The table lists density of states near the Fermi level, distance to the site's neighbours and change in volume per atom for 9 point defects in crystals that contain oxygen, calculated with vdW-DF-cx in SIESTA.

| crystal | crystal structure | defect | DOS within 0.4 eV of the Fermi level (states/eV per atom) | mean distance to neighbours (Å) | change in volume (%) |
|---|---|---|---|---|---|
| SnO | P4/nmm | 25% Sb | 0.23 | 2.2332 | −5.314 |
| TaIrO4 | Pmn2_1 | Ti-doped, cell of 24 atoms | 0.35 | 2.0110 | −1.183 |
| GaAgSO | Pmm2 | 25% Cl | 0.14 | 2.6002 | 0.988 |
| LiInO | P4/mmm | N-doped, cell of 24 atoms | 0.24 | 2.2011 | 1.035 |
| LiO8 | C2/m | N-doped, cell of 36 atoms | 0.26 | 1.1752 | 1.187 |
| Ba2TiRuO6 | P4/mmm | 16.7% H | 0.29 | 1.9755 | 1.760 |
| IrO2 | P4_2/mnm | Ca-doped, cell of 24 atoms | 0.53 | 2.1564 | 3.745 |
| Ir3WO8 | Cmmm | P-doped, cell of 24 atoms | 0.40 | 2.1184 | 4.129 |
| ZnCuO2 | R3m | 25% In | 0.52 | 2.0872 | 4.905 |

Change in volume per atom ranges from −5.314 % for SnO with 25% Sb to 4.905 % for ZnCuO2 with 25% In. Crystals with a larger change in volume per atom mostly have a higher density of states near the Fermi level as well. N-doped LiInO and Ti-doped TaIrO4 go against this tendency. N-doped LiInO has the larger change in volume per atom (1.035 % against −1.183 %), yet its density of states near the Fermi level is lower: 0.24 states/eV per atom against 0.35 states/eV per atom.